### Calculated lattice parameter a and lattice parameter b of crystals of space group Pm that contain lead

The table lists the lattice parameter a and lattice parameter b of 12 crystals of space group Pm that contain lead, calculated with PBE in the unnamed plane-wave code. No calculation lies behind the mean atomic mass. The formula fixes it.

| crystal | mean atomic mass (u) | a (Å) | b (Å) |
|---|---|---|---|
| Mn2Rh2Pb3Sb | 132.38 | 5.43 | 4.2749 |
| Si3Sn2Pb3 | 117.91 | 7.63 | 3.9778 |
| Hg5PbS6 | 116.88 | 7.32 | 4.2854 |
| Ge3PbTe2SeS | 98.92 | 6.13 | 4.1587 |
| FeMoPbP | 97.49 | 6.37 | 3.2036 |
| Si2Ge4SnPb | 84.07 | 7.29 | 4.2015 |
| GeSnPb2Cl8 | 74.11 | 7.96 | 4.2905 |
| Si3Ge2PbC2 | 57.59 | 5.35 | 3.0962 |
| Si3SnPbC3 | 55.77 | 5.29 | 3.2434 |
| Si6GeSn2PbC6 | 47.36 | 5.36 | 3.2402 |
| Si4GePbN8 | 36.02 | 7.87 | 3.0469 |
| Si5PbN8 | 32.83 | 7.74 | 3.0172 |

Of all entries, GeSnPb2Cl8 has the largest lattice parameter b, at 4.2905 Å, and Si5PbN8 the smallest, at 3.0172 Å. As a rule, a higher mean atomic mass goes with a larger lattice parameter b, though not in every case. Si3Sn2Pb3 goes against this: its mean atomic mass is higher than that of GeSnPb2Cl8 (117.91 u against 74.11 u), yet its lattice parameter b is smaller (3.9778 Å against 4.2905 Å). Nearly equal mean atomic mass does not mean nearly equal lattice parameter b. For Ge3PbTe2SeS and FeMoPbP the mean atomic mass is 98.92 u and 97.49 u, the lattice parameter b 4.1587 Å and 3.2036 Å. The mean lattice parameter b is 3.4033 Å among the 7 crystals that contain silicon and 4.0426 Å among the rest.

The list may include crystals that cannot be made. Such calculations do not decide this, and some entries exist only on paper.